The table below lists the density and band gap of 6 crystals that contain thallium, calculated with PBEsol+D3(BJ) in SIESTA. A note on the mass column. No calculation is needed for it. It comes from the chemical formula alone.

| crystal | structure | density (g/cm³) | mean atomic mass (u) | band gap (eV) |
|---|---|---|---|---|
| Rb2Tl2BrCl5 | I4mm | 4.152 | 83.69 | 0.4 |
| NaTlO2 | R-3m | 8.140 | 64.84 | 0.7 |
| Cs2Tl2BrCl5 | I4mm | 4.644 | 93.17 | 0.3 |
| CsRbTl2BrCl5 | Imm2 | 4.394 | 88.43 | 0.3 |
| CsTlF3 | Fm-3m | 6.237 | 78.86 | 1.6 |
| Cs2InTlF6 | Fm-3m | 5.711 | 69.90 | 3.6 |

- The density and the mean atomic mass tend to move in opposite directions in this table. A crystal with a higher density will most often have a lower mean atomic mass. A few may break the pattern.
- Here is a case that breaks the rule. Cs2Tl2BrCl5 has a density of 4.644 g/cm³, Rb2Tl2BrCl5 one of 4.152 g/cm³. So the density is higher for Cs2Tl2BrCl5. Its mean atomic mass is 93.17 u, though, and that is higher than 83.69 u for Rb2Tl2BrCl5.
- The mean density is 4.397 g/cm³ for the 3 crystals that contain chlorine. It is 6.696 g/cm³ for the others in the table.
- Start with the extremes. NaTlO2 has the highest density in the table, at 8.140 g/cm³. Rb2Tl2BrCl5 has the lowest, at 4.152 g/cm³.

Some of these crystals exist only on paper. Calculations like these do not settle whether they can be made.